### Calculated band gap and ionisation energy of films with (11-20) faces

Below are 12 films with (11-20) faces. Their band gap and ionisation energy come from calculations with PBEsol in GPAW. The crystal structures were relaxed with PBE before these calculations.

<table>
<tr><th>crystal</th><th>crystal structure</th><th>film</th><th>band gap (eV)</th><th>ionisation energy (eV)</th></tr>
<tr><td>GaInSbP(11-20)</td><td>R3m</td><td>6.4 Å</td><td>0.2</td><td>4.85</td></tr>
<tr><td>Ga3AsP2(11-20)</td><td>P3m1</td><td>5.9 Å</td><td>0.4</td><td>5.33</td></tr>
<tr><td>Al2GaSb3(11-20)</td><td>P3m1</td><td>8.8 Å</td><td>0.8</td><td>4.66</td></tr>
<tr><td>MnCdSe2(11-20)</td><td>R3m</td><td>4.3 Å</td><td>0.8</td><td>4.86</td></tr>
<tr><td>GaInSb2(11-20)</td><td>P3m1</td><td>9.1 Å</td><td>0.9</td><td>4.83</td></tr>
<tr><td>Ga2PN(11-20)</td><td>R3m</td><td>7.1 Å</td><td>0.9</td><td>5.36</td></tr>
<tr><td>Ga3InP4(11-20)</td><td>P3m1</td><td>9.9 Å</td><td>1.5</td><td>5.35</td></tr>
<tr><td>AlGaSbP(11-20)</td><td>R3m</td><td>4.1 Å</td><td>1.6</td><td>5.41</td></tr>
<tr><td>ZnCdSeS(11-20)</td><td>P3m1</td><td>8.2 Å</td><td>1.7</td><td>5.92</td></tr>
<tr><td>Zn2CdTe3(11-20)</td><td>P3m1</td><td>4.5 Å</td><td>2.3</td><td>5.44</td></tr>
<tr><td>Zn4TeSe2S(11-20)</td><td>P3m1</td><td>4.1 Å</td><td>3.0</td><td>5.97</td></tr>
<tr><td>Mg3TeSeS(11-20)</td><td>P3m1</td><td>4.3 Å</td><td>3.1</td><td>6.27</td></tr>
</table>

There is a trend in the table. Crystals with a higher ionisation energy tend to have a larger band gap. An exception is Ga3AsP2(11-20). Its ionisation energy is higher than that of GaInSb2(11-20), at 5.33 eV against 4.83 eV. Its band gap is smaller, though, at 0.4 eV against 0.9 eV. The 3 crystals that contain sulfur have a mean ionisation energy of 6.05 eV. For the rest, the mean is 5.12 eV. The ionisation energy of ZnCdSeS(11-20) (5.92 eV) is close to that of Zn4TeSe2S(11-20) (5.97 eV). The band gap is not close, though. It is 1.7 eV for ZnCdSeS(11-20) and 3.0 eV for Zn4TeSe2S(11-20). Of all the crystals, Mg3TeSeS(11-20) has the highest ionisation energy (6.27 eV). Al2GaSb3(11-20) has the lowest ionisation energy (4.66 eV).